In the following table, 11 films that contain oxygen are compared by their electron affinity and minimum direct gap, as calculated with PBE+D3 in CP2K 2026.2.

| crystal | crystal structure | film | electron affinity (eV) | minimum direct gap (eV) |
|---|---|---|---|---|
| LaLuO3(11-20) | P3m1 | 5.6 Å | 1.4 | 2.893 |
| LaCuSeO(100) | P4/nmm | 6.1 Å | 2.3 | 1.017 |
| MgCdO2(001) | – | 8 Å, Cd at the surface | 2.5 | 1.123 |
| Al2O3(100) | C2/m | 5.8 Å | 2.7 | 4.352 |
| MgZnO2(110) | – | 8 Å, Zn at the surface | 3.3 | 2.627 |
| Bi2SO2(100) | I4/mmm | 3.8 Å | 3.6 | 1.641 |
| SiGeO4(010) | Pc | 5.1 Å | 4.2 | 4.076 |
| Cd2As2O7(110) | C2/m | 16.7 Å | 5.5 | 1.946 |
| BAsO4(100) | I-4 | 9.0 Å | 5.6 | 2.938 |
| AlNO4(100) | P2_1 | 11.6 Å | 5.7 | 1.871 |
| SnO2(0001) | P3_221 | 6.3 Å | 6.3 | 1.444 |

The largest electron affinity belongs to SnO2(0001) (6.3 eV), the smallest to LaLuO3(11-20) (1.4 eV). No clear relation between the minimum direct gap and the electron affinity is apparent in this table. LaLuO3(11-20) and BAsO4(100) have nearly the same minimum direct gap (2.893 eV and 2.938 eV), but their electron affinity differs clearly: 1.4 eV against 5.6 eV.